**Calculated ionisation energy, electron affinity and band gap across films with (11-20) faces that contain tellurium**

For 11 films with (11-20) faces that contain tellurium, the ionisation energy, electron affinity and band gap listed here were calculated with HSEsol, using VASP 6.6.1. The crystal structures had been relaxed with PBE before these calculations.

\begin{tabular}{lrrrrr}
\hline
crystal & crystal structure & film & ionisation energy (eV) & electron affinity (eV) & band gap (eV) \\
\hline
ZnTe(11-20) & wurtzite & 8.7 Å & 5.979 & 3.2 & 2.792 \\
HgZnTe2(11-20) & P3m1 & 4.5 Å & 6.046 & 3.3 & 2.717 \\
Cd2TeSe(11-20) & P3m1 & 4.5 Å & 6.329 & 3.4 & 2.944 \\
SnPbTeS(11-20) & R3m & 4.4 Å & 5.210 & 3.4 & 1.802 \\
NaAuTe(11-20) & P6\_3/mmc & 7.1 Å & 5.676 & 3.4 & 2.235 \\
ZnCdTe2(11-20) & P3m1 & 9.0 Å & 5.988 & 3.5 & 2.452 \\
Pb2TeSe(11-20) & R-3m & 9.0 Å & 5.248 & 3.7 & 1.515 \\
Ge2SnTeSe2(11-20) & P3m1 & 4.1 Å & 5.394 & 3.9 & 1.533 \\
GeSn2Te2Se(11-20) & P3m1 & 8.7 Å & 5.117 & 4.0 & 1.077 \\
GeTe(11-20) & R3m & 10.6 Å & 5.237 & 4.3 & 0.966 \\
Hg2TeSe(11-20) & P3m1 & 9.1 Å & 5.856 & 4.6 & 1.292 \\
\hline
\end{tabular}

Across the table, the band gap is largest for Cd2TeSe(11-20) (2.944 eV) and smallest for GeTe(11-20) (0.966 eV). As a rule, the electron affinity tends to be smaller where the band gap is larger.

For Cd2TeSe(11-20), the band gap of 2.944 eV exceeds the 2.717 eV of HgZnTe2(11-20), yet its electron affinity is larger, 3.4 eV against 3.3 eV, contrary to the trend. Averaged over the 3 crystals that contain germanium, the band gap comes to 1.192 eV, while the others average 2.219 eV.